Table of band gap, longitudinal speed of sound and density for crystals that contain arsenic

This table holds the band gap, longitudinal speed of sound and density that I calculated for 11 crystals that contain arsenic. The calculations were done with r2SCAN in GPAW. The mean atomic mass is not a result of the calculations. It follows directly from the formula.

| crystal | structure | band gap (eV) | mean atomic mass (u) | longitudinal speed of sound (km/s) | density (g/cm³) |
|---|---|---|---|---|---|
| Ca3AsCl3 | Pm-3m | 2.2 | 43 | 5.49 | 2.6 |
| Al3CuAs2S2 | P-4m2 | 1.6 | 45 | 6.11 | 3.6 |
| NaTiAs | P4/nmm | 0.0 | 49 | 4.60 | 3.8 |
| Ga2AsP | P-4m2 | 1.5 | 61 | 5.66 | 4.7 |
| Ga2AgAsS2 | I-4m2 | 0.6 | 64 | 4.70 | 4.8 |
| Ga3As2P | P3m1 | 1.3 | 65 | 5.46 | 4.9 |
| GaIn2AsP2 | Imm2 | 1.0 | 73 | 4.99 | 4.9 |
| Ga3SbAs2 | P3m1 | 0.0 | 80 | 4.70 | 5.4 |
| Ga2AgAsSe2 | I-4m2 | 0.3 | 80 | 4.16 | 5.5 |
| Rh2As | antifluorite | 0.0 | 94 | 5.46 | 10.0 |
| OsAs2 | Pnnm | 0.8 | 113 | 5.72 | 11.1 |

I find the highest longitudinal speed of sound for Al3CuAs2S2 (6.11 km/s) and the lowest for Ga2AgAsSe2 (4.16 km/s). As a rule, the longitudinal speed of sound is higher where the band gap is larger, though not in every case. An exception is Ga2AgAsS2: its band gap (0.6 eV) is larger than that of Rh2As (0.0 eV), yet its longitudinal speed of sound (4.70 km/s) is lower than that of Rh2As (5.46 km/s). Averaged over the 6 crystals that contain gallium, the longitudinal speed of sound is 4.95 km/s, against 5.48 km/s for the remaining ones.